## Record of density and volume per atom for crystals that contain boron

Runs in the unnamed plane-wave code with PBE gave the density and volume per atom of the 11 crystals that contain boron listed in the table. Mean atomic mass was not a result of the runs. It was worked out from each formula.

| crystal | structure | density (g/cm³) | mean atomic mass (u) | volume per atom (Å³) |
|---|---|---|---|---|
| Mg3B | Fm-3m | 2.1 | 20.93 | 16.75 |
| SiB6 | Pm-3m | 2.2 | 13.28 | 10.08 |
| ZrAl3B3N | Pm-3m | 3.8 | 27.33 | 11.79 |
| K2Ru2B | P4mm | 4.8 | 58.23 | 20.26 |
| La3B2 | Pm-3m | 5.3 | 87.67 | 27.37 |
| Ag3B4 | P-3m1 | 6.0 | 52.41 | 14.53 |
| Ag2B3 | P-3m1 | 6.9 | 49.63 | 11.86 |
| HfB3 | Im-3m | 7.4 | 52.73 | 11.84 |
| PbB2 | I4/mmm | 7.5 | 76.27 | 16.78 |
| HfB3N | Pm-3m | 7.9 | 44.99 | 9.45 |
| Pd4B | P-43m | 9.8 | 87.30 | 14.85 |

A larger volume per atom tended to go with a higher mean atomic mass in this table. Against this tendency, the mean atomic mass of Mg3B (20.93 u) was lower than that of HfB3 (52.73 u), even though Mg3B had the larger volume per atom (16.75 Å³ against 11.84 Å³). The volume per atom ranged from 9.45 Å³ for HfB3N up to 27.37 Å³ for La3B2. Similar volume per atom did not mean similar mean atomic mass here. For Mg3B and PbB2 the volume per atom was 16.75 Å³ and 16.78 Å³, while the mean atomic mass was 20.93 u and 76.27 u.